For 8 crystals that contain arsenic, the following table gives the transverse speed of sound, effective electron mass and elastic constant C33 as calculated with LDA in CP2K.

```
crystal     structure  transverse speed of sound (km/s)  electron mass (mₑ)  C33 (GPa)
Rb2Ca2SbAs       P4mm                               1.8                0.22         38
CsSnAs         P6_3mc                               1.8                0.42         53
AlInAsP          P3m1                               2.9                0.09        149
AlAs         wurtzite                               3.3                0.29        155
Ga3AsP2          P3m1                               3.4                0.08        174
Al4As3P          P3m1                               3.5                0.34        161
Al4AsP3         I-42m                               4.1                0.31        128
AlBAsN           P3m1                               5.0                0.27        359
```

The elastic constant C33 and the transverse speed of sound largely go together: a higher elastic constant C33 usually comes with a higher transverse speed of sound. Compared with Al4AsP3, AlAs has a higher elastic constant C33, 155 GPa against 128 GPa, but a transverse speed of sound that is lower, 3.3 km/s against 4.1 km/s.

The elastic constant C33 ranges from 38 GPa for Rb2Ca2SbAs to 359 GPa for AlBAsN. For the crystals that contain aluminium, 5 in number, the mean elastic constant C33 is 190 GPa, while the remaining crystals average 88 GPa.